**Calculated density and mean nearest-neighbour distance of crystals that contain lithium**

For 8 crystals that contain lithium, the density and mean nearest-neighbour distance were calculated with CHGNet 0.3.0, using the chgnet package. The results are gathered in the table below.

```
crystal               density (g/cm³)  mean nearest-neighbour distance (Å)
Li2MnF5 (C2/c)                   3.04                                1.922
Cs2LiLaCl6 (P4/mmm)              3.16                                2.928
Li2Te (antifluorite)             3.42                                2.816
Li4MnFe3As4O16 (Pm)              4.05                                1.842
LiTi8O13 (R-3)                   4.06                                1.984
Li2TaVO6 (R-3)                   5.49                                1.940
LiNbO2 (P6_3/mmc)                5.49                                2.151
LiLa2FeO6 (R-3)                  6.16                                2.012
```

The mean nearest-neighbour distance and the density seem to vary independently of each other in this table. The mean nearest-neighbour distance ranges from 1.842 Å for Li4MnFe3As4O16 to 2.928 Å for Cs2LiLaCl6.

Not every crystal in this list has necessarily been made, and calculations like these cannot show whether it can be. Some exist only on paper.